The table lists the volume per atom, density and Fermi velocity of 7 crystals that contain aluminium, calculated with rev-vdW-DF2 in Quantum ESPRESSO 7.5.

| crystal | structure | volume per atom (Å³) | density (g/cm³) | mean Fermi velocity (×10⁵ m/s) |
|---|---|---|---|---|
| TaAlW | P-6m2 | 16.7 | 12.950 | 4.82 |
| AlCuSe2 | Amm2 | 20.4 | 5.065 | 8.50 |
| Al2PN | P-3m1 | 11.9 | 3.452 | 9.67 |
| AlCuTe2 | Amm2 | 25.1 | 5.719 | 8.75 |
| NbAlW | P-6m2 | 16.7 | 10.084 | 4.46 |
| TiAlW | P-6m2 | 15.8 | 9.090 | 5.03 |
| Al2Au | antifluorite | 18.4 | 7.529 | 10.89 |

As the Fermi velocity rises, the density mostly drops, though not in every case. Despite a Fermi velocity of 10.89 ×10⁵ m/s, higher than the 8.50 ×10⁵ m/s of AlCuSe2, Al2Au has a density of 7.529 g/cm³, which is higher than the 5.065 g/cm³ of AlCuSe2. For the 3 crystals that contain tungsten, the mean Fermi velocity is 4.77 ×10⁵ m/s, compared with 9.45 ×10⁵ m/s for all other entries. In this set, the Fermi velocity is highest for Al2Au (10.89 ×10⁵ m/s) and lowest for NbAlW (4.46 ×10⁵ m/s).